So what we're looking at is defect formation energy and outward shift of the neighbours for 14 nitrogen vacancies in crystals that contain nitrogen, all calculated with MACE-MPA-0 in MACE.

```json
[
  {"crystal": "Zr2N", "crystal structure": "P4_2/mnm", "defect": "N vacancy, cell of 23 atoms", "defect formation energy (eV)": 3.96, "mean outward shift of neighbours (Å)": 0.0},
  {"crystal": "BN", "crystal structure": "wurtzite", "defect": "N vacancy, +1.5% biaxial strain in the (0001) plane, cell of 35 atoms", "defect formation energy (eV)": 4.55, "mean outward shift of neighbours (Å)": -0.1},
  {"crystal": "YSc2In2N5", "crystal structure": "R3m", "defect": "N vacancy (site 5 of 5), cell of 29 atoms", "defect formation energy (eV)": 2.05, "mean outward shift of neighbours (Å)": 0.0},
  {"crystal": "Si3Ge3N8", "crystal structure": "R3", "defect": "N vacancy (next to 2 Ge and 1 Si), cell of 27 atoms", "defect formation energy (eV)": 2.42, "mean outward shift of neighbours (Å)": -0.1},
  {"crystal": "Ga5InN6", "crystal structure": "Pm", "defect": "N vacancy (site 5 of 6), cell of 23 atoms", "defect formation energy (eV)": 1.77, "mean outward shift of neighbours (Å)": -0.1},
  {"crystal": "Al5In3N8", "crystal structure": "P3m1", "defect": "N vacancy (site 2 of 8), cell of 47 atoms", "defect formation energy (eV)": -0.14, "mean outward shift of neighbours (Å)": -0.2},
  {"crystal": "Zr6CN3", "crystal structure": "R3", "defect": "N vacancy (site 2 of 3), cell of 29 atoms", "defect formation energy (eV)": 3.76, "mean outward shift of neighbours (Å)": 0.1},
  {"crystal": "NbN", "crystal structure": "I4_1md", "defect": "N vacancy, cell of 35 atoms", "defect formation energy (eV)": 3.06, "mean outward shift of neighbours (Å)": 0.0},
  {"crystal": "Sc3InN4", "crystal structure": "Cmmm", "defect": "N vacancy (next to 2 In and 4 Sc), cell of 31 atoms", "defect formation energy (eV)": 2.50, "mean outward shift of neighbours (Å)": 0.0},
  {"crystal": "YIn2N3", "crystal structure": "P-3m1", "defect": "N vacancy (next to 6 In), cell of 23 atoms", "defect formation energy (eV)": 0.81, "mean outward shift of neighbours (Å)": 0.0},
  {"crystal": "YScN2", "crystal structure": "Pmmn", "defect": "N vacancy (next to 4 Sc and 2 Y), cell of 31 atoms", "defect formation energy (eV)": 2.97, "mean outward shift of neighbours (Å)": 0.1},
  {"crystal": "La3Sc2InN6", "crystal structure": "P3m1", "defect": "N vacancy (site 6 of 6), cell of 35 atoms", "defect formation energy (eV)": 1.76, "mean outward shift of neighbours (Å)": 0.2},
  {"crystal": "Si2N2O", "crystal structure": "Cmc2_1", "defect": "N vacancy, cell of 29 atoms", "defect formation energy (eV)": 4.78, "mean outward shift of neighbours (Å)": -0.1},
  {"crystal": "Hf2CN", "crystal structure": "R-3m", "defect": "N vacancy, cell of 27 atoms", "defect formation energy (eV)": 3.60, "mean outward shift of neighbours (Å)": 0.1}
]
```

If you try to match defect formation energy against outward shift of the neighbours, nothing systematic comes out here. Among these crystals, the N vacancy in Si2N2O has the highest defect formation energy, 4.78 eV, while the N vacancy in Al5In3N8 has the lowest, -0.14 eV.

Here every defect is neutral, and the pure elements serve as the source and sink for the exchanged atoms.